# A comparison of densities of states at the Fermi level across crystals that contain tin

Calculations with PBEsol in VASP 6.6.1 provide the densities of states at the Fermi level of the 8 crystals that contain tin shown in the table below. The crystal structures had been relaxed beforehand with PBE. The column of mean atomic mass is obtained from the formula of each crystal rather than from the calculations.

```json
[
  {"crystal": "La2In3Sn2Pb", "structure": "Pmmm", "mean atomic mass (u)": 133.4, "DOS at the Fermi level (states/eV per atom)": 0.6},
  {"crystal": "Ti2NiSn", "structure": "Ama2", "mean atomic mass (u)": 68.3, "DOS at the Fermi level (states/eV per atom)": 0.9},
  {"crystal": "ZnCuSn2O6", "structure": "R3", "mean atomic mass (u)": 46.2, "DOS at the Fermi level (states/eV per atom)": 0.5},
  {"crystal": "Mn2NiSn", "structure": "Ama2", "mean atomic mass (u)": 71.8, "DOS at the Fermi level (states/eV per atom)": 0.8},
  {"crystal": "Sr2SnPbO6", "structure": "P4/mmm", "mean atomic mass (u)": 59.7, "DOS at the Fermi level (states/eV per atom)": 0.1},
  {"crystal": "NiRe2Sn", "structure": "Ama2", "mean atomic mass (u)": 137.5, "DOS at the Fermi level (states/eV per atom)": 0.7},
  {"crystal": "Fe2NiSn", "structure": "Ama2", "mean atomic mass (u)": 72.3, "DOS at the Fermi level (states/eV per atom)": 0.8},
  {"crystal": "Na2In3Sn2Pb", "structure": "Pmmm", "mean atomic mass (u)": 104.4, "DOS at the Fermi level (states/eV per atom)": 0.5}
]
```

In these data, knowledge of the mean atomic mass gives little indication of the density of states at the Fermi level. Within this set, the highest density of states at the Fermi level belongs to Ti2NiSn (0.9 states/eV per atom), while the lowest density of states at the Fermi level is found for Sr2SnPbO6 (0.1 states/eV per atom).